# Lattice parameter a and formation energy, computed for crystals of space group P4mm that contain germanium

Listed here are 8 crystals of space group P4mm that contain germanium with their lattice parameter a and formation energy. The values come from calculations with HSE06, run in the unnamed code.

```
crystal      a (Å)  formation energy (eV/atom)
Zr2Ti2SiGe  3.8385                       -0.46
Ti2W2SiGe   3.6841                       -0.37
Ti2Mo2SiGe  3.6425                       -0.49
Ni2Pt2SiGe  3.5744                       -0.64
Ni2Pd2SiGe  3.5530                       -0.67
Ti2V2SiGe   3.5274                       -0.74
Ni2Ru2SiGe  3.5174                       -0.42
Ni2Ir2SiGe  3.5163                       -0.38
```

Of the crystals listed, Zr2Ti2SiGe has the largest lattice parameter a, 3.8385 Å, and Ni2Ir2SiGe the smallest, 3.5163 Å. In this set, the formation energy does not follow the lattice parameter a in any recognizable way. Calculations of this kind do not show whether all of these crystals can be made, and some exist only on paper.